We calculated the mean nearest-neighbour distance and ionisation energy of 8 films that contain aluminium with r2SCAN, using the unnamed plane-wave code, and the results are collected in the table.

\begin{tabular}{lrrrr}
\hline
crystal & crystal structure & film & mean nearest-neighbour distance (Å) & ionisation energy (eV) \\
\hline
Sc4AlN5(100) & I4/m & 6.9 Å & 2.05 & 3.7 \\
AlInCu2O4(11-20) & P-3m1 & 4.7 Å & 1.85 & 4.5 \\
Al3Ga3Sb2As4(010) & Cm & 6.3 Å & 2.48 & 4.9 \\
AlAgO2(10-10) & P6\_3/mmc & 12.5 Å & 1.94 & 5.4 \\
AlBN2(010) & Pmc2\_1 & 20.1 Å & 1.66 & 5.4 \\
Al2Ga3SbP4(11-20) & R3m & 3.9 Å & 2.32 & 5.8 \\
NaAlO2(11-20) & R-3m & 5.7 Å & 1.93 & 5.9 \\
AlAgSe2(110) & I-42d & 4.3 Å & 2.39 & 6.4 \\
\hline
\end{tabular}

The ionisation energy and the mean nearest-neighbour distance do not appear to be connected in any evident way here. No crystal in the table exceeds Al3Ga3Sb2As4(010) in mean nearest-neighbour distance, which reaches 2.48 Å there, and none falls below AlBN2(010), at 1.66 Å.